# Films that contain zirconium: mean nearest-neighbour distance and surface energy

Calculated with PET-OMAD-S in UPET 0.3.1, the mean nearest-neighbour distance and surface energy of 15 films that contain zirconium are collected in the table below.

<table>
<tr><th>crystal</th><th>crystal structure</th><th>film</th><th>mean nearest-neighbour distance (Å)</th><th>surface energy (J/m²)</th></tr>
<tr><td>Zr3Al(111)</td><td>Cu3Au type</td><td>5.1 Å</td><td>2.885</td><td>1.621</td></tr>
<tr><td>CsZr2As2(100)</td><td>I4/mmm</td><td>9.1 Å</td><td>2.845</td><td>0.961</td></tr>
<tr><td>ZrTiGe2(010)</td><td>Amm2</td><td>7.7 Å</td><td>2.663</td><td>1.640</td></tr>
<tr><td>ZrSiSe(100)</td><td>P4/nmm</td><td>5.4 Å</td><td>2.628</td><td>1.754</td></tr>
<tr><td>ZrSi(100)</td><td>Pnma</td><td>10.5 Å</td><td>2.570</td><td>2.374</td></tr>
<tr><td>ZrCu2P2(0001)</td><td>P-3m1</td><td>12.2 Å</td><td>2.320</td><td>0.804</td></tr>
<tr><td>ZrCo2Si2(100)</td><td>I4/mmm</td><td>5.6 Å</td><td>2.317</td><td>2.697</td></tr>
<tr><td>Sr2ZrHfN4(010)</td><td>C2/m</td><td>5.0 Å</td><td>2.252</td><td>1.914</td></tr>
<tr><td>ZrHfCN(110)</td><td>P4/mmm</td><td>9.2 Å</td><td>2.214</td><td>1.587</td></tr>
<tr><td>Zr2HfN3(001)</td><td>Immm</td><td>4.8 Å</td><td>2.200</td><td>2.809</td></tr>
<tr><td>ZrHfN2(010)</td><td>C2/m</td><td>8.0 Å</td><td>2.161</td><td>2.806</td></tr>
<tr><td>ZrTi2O(100)</td><td>Cmmm</td><td>11.7 Å</td><td>2.113</td><td>1.677</td></tr>
<tr><td>ZrTi4N5(001)</td><td>I4/m</td><td>6.5 Å</td><td>2.062</td><td>1.303</td></tr>
<tr><td>Li2ZrN2(10-11)</td><td>P-3m1</td><td>5.0 Å</td><td>2.052</td><td>1.367</td></tr>
<tr><td>ZrGeO4(001)</td><td>I4_1/a</td><td>5.3 Å</td><td>1.833</td><td>1.035</td></tr>
</table>

At 2.885 Å, the mean nearest-neighbour distance of Zr3Al(111) is the largest in the set. That of ZrGeO4(001), 1.833 Å, is the smallest. Between the mean nearest-neighbour distance and the surface energy, no clear relation can be seen in these results. With a mean nearest-neighbour distance of 2.214 Å for ZrHfCN(110) and 2.200 Å for Zr2HfN3(001), the two are almost alike in this respect, while their surface energies of 1.587 J/m² and 2.809 J/m² differ clearly.